Using VASP 6.6.1 at the r2SCAN+rVV10 level, we computed the density and lattice parameter a of 8 crystals of space group P-6. The table collects these results.

| crystal | density (g/cm³) | a (Å) |
|---|---|---|
| TaCrC2 | 10.1 | 5.0754 |
| Ta2VC3 | 11.1 | 5.1171 |
| Ta2VP3 | 8.3 | 6.1097 |
| Y3Al3Ni2Pd | 5.7 | 7.0107 |
| Ta3V2CrC6 | 9.8 | 5.1101 |
| Y3Al3NiPd2 | 6.0 | 7.2190 |
| Ta2VN3 | 11.8 | 5.1043 |
| TaVC2 | 9.8 | 5.0799 |

The density is highest for Ta2VN3, at 11.8 g/cm³, and lowest for Y3Al3Ni2Pd, at 5.7 g/cm³. Compare the density with the lattice parameter a: where the first is higher, the second is usually smaller.

The tendency does not hold for Ta2VC3 and TaVC2. The density of Ta2VC3 is higher, 11.1 g/cm³ against 9.8 g/cm³, but its lattice parameter a, 5.1171 Å, is larger than that of TaVC2, 5.0799 Å. Compare also Ta2VN3 with TaCrC2. With 11.8 g/cm³ against 10.1 g/cm³, Ta2VN3 has the higher density, while its lattice parameter a is larger: 5.1043 Å for Ta2VN3 and 5.0754 Å for TaCrC2. If we take only the 5 crystals that contain vanadium, we find a mean density of 10.2 g/cm³, compared with 7.3 g/cm³ for all others.